For 11 crystals of space group Pmmn, the mean nearest-neighbour distance, formation energy and density were calculated with PET-OMat-S using UPET, and the values are given below.

```
crystal,mean nearest-neighbour distance (Å),formation energy (eV/atom),density (g/cm³)
RuB2,1.9327,-0.2673,7.54
OsB2,1.9491,-0.2023,12.62
ZrHfNbCN2,2.2399,-1.3121,9.38
CoNiSi4,2.3108,-0.4289,4.92
ZrHfC2,2.3281,-0.9591,9.53
NiPtGe,2.3882,-0.2735,12.70
MnFeCoNi,2.4387,0.0439,8.26
VNi4Mo,2.5265,-0.1644,8.92
TiVSiGe,2.5280,-0.3525,5.67
CuAg,2.6779,0.1188,9.51
InPtSn,2.7976,-0.4853,10.38
```

The values show no evident connection between the mean nearest-neighbour distance and the formation energy. For CuAg a formation energy of 0.1188 eV/atom was obtained, the highest in the set, and for ZrHfNbCN2 one of -1.3121 eV/atom, the lowest.